**Calculated band gaps of crystals that contain selenium**

For 11 crystals that contain selenium, the table shows band gaps. These are results of PBEsol+D3(BJ) calculations run in VASP 6.6.1. The structures had been relaxed beforehand with PBE+D3(BJ). The column of mean atomic mass needs no calculation, only the formula.

| crystal | mean atomic mass (u) | band gap (eV) |
|---|---|---|
| GeAsSe (Pnna) | 75.5 | 1.21 |
| Al2TeSe (R3m) | 65.1 | 0.87 |
| GaSe (P-6m2) | 74.3 | 0.65 |
| Sn4Se5S3 (Cm) | 80.5 | 0.56 |
| Ga7InSe8 (P3m1) | 77.2 | 0.54 |
| GaInSeS (P3m1) | 73.9 | 0.50 |
| Ga4TeSe3 (P3m1) | 80.4 | 0.34 |
| AlAuSe2 (Pmn2_1) | 95.5 | 0.27 |
| InSe (R3m) | 96.9 | 0.22 |
| Bi3SbTe3Se3 (Pm) | 136.8 | 0.00 |
| Bi2Sb2Te3Se3 (Cm) | 128.1 | 0.00 |

On the whole, the mean atomic mass is lower where the band gap is larger. Not every pair follows the tendency. GeAsSe has a larger band gap than GaInSeS (1.21 eV and 0.50 eV), but its mean atomic mass is higher (75.5 u and 73.9 u).